Calculations with PBE, performed in GPAW, provide the transverse speed of sound, elastic constant C33, elastic constant C13 and elastic constant C12 of 13 crystals that contain barium, which are shown in the table.

<table>
<tr><th>crystal</th><th>structure</th><th>transverse speed of sound (km/s)</th><th>C33 (GPa)</th><th>C13 (GPa)</th><th>C12 (GPa)</th></tr>
<tr><td>BaMoGeO6</td><td>P312</td><td>2.6</td><td>105</td><td>47</td><td>105.42</td></tr>
<tr><td>BaCeO2F2</td><td>R3m</td><td>2.3</td><td>143</td><td>64</td><td>87.68</td></tr>
<tr><td>Ba2ZrTiO6</td><td>P4mm</td><td>3.8</td><td>188</td><td>79</td><td>83.31</td></tr>
<tr><td>Ba2TiPbO6</td><td>P4mm</td><td>3.1</td><td>132</td><td>64</td><td>70.83</td></tr>
<tr><td>BaO2</td><td>I4/mmm</td><td>2.5</td><td>110</td><td>34</td><td>55.23</td></tr>
<tr><td>BaPbF4</td><td>R-3m</td><td>1.9</td><td>90</td><td>46</td><td>45.37</td></tr>
<tr><td>BaCuRuAs2</td><td>I-4m2</td><td>1.8</td><td>82</td><td>52</td><td>37.18</td></tr>
<tr><td>BaAlGa</td><td>P-6m2</td><td>2.4</td><td>60</td><td>15</td><td>27.32</td></tr>
<tr><td>BaCd2As2</td><td>P-3m1</td><td>2.1</td><td>76</td><td>25</td><td>24.34</td></tr>
<tr><td>BaZnAsF</td><td>P4/nmm</td><td>2.0</td><td>67</td><td>33</td><td>23.25</td></tr>
<tr><td>Ba2O3</td><td>I4_1md</td><td>2.0</td><td>104</td><td>50</td><td>21.10</td></tr>
<tr><td>BaCd2Sb2</td><td>P-3m1</td><td>1.7</td><td>57</td><td>21</td><td>20.98</td></tr>
<tr><td>BaCa2AsP</td><td>P4mm</td><td>1.8</td><td>39</td><td>21</td><td>9.93</td></tr>
</table>

Crystals with a higher elastic constant C13 tend to have a higher elastic constant C33 as well, although the relation is not strict. The comparison of BaCuRuAs2 with BaO2 runs against this pattern. Although BaCuRuAs2 has a higher elastic constant C13 (52 GPa versus 34 GPa), its elastic constant C33 of 82 GPa is lower than that of BaO2 (110 GPa).

Of the crystals listed, 6 contain oxygen. Their mean elastic constant C33 is 130 GPa, while the mean for all others is 67 GPa. Among the crystals in the table, Ba2ZrTiO6 has the highest elastic constant C33, at 188 GPa, and BaCa2AsP the lowest, at 39 GPa.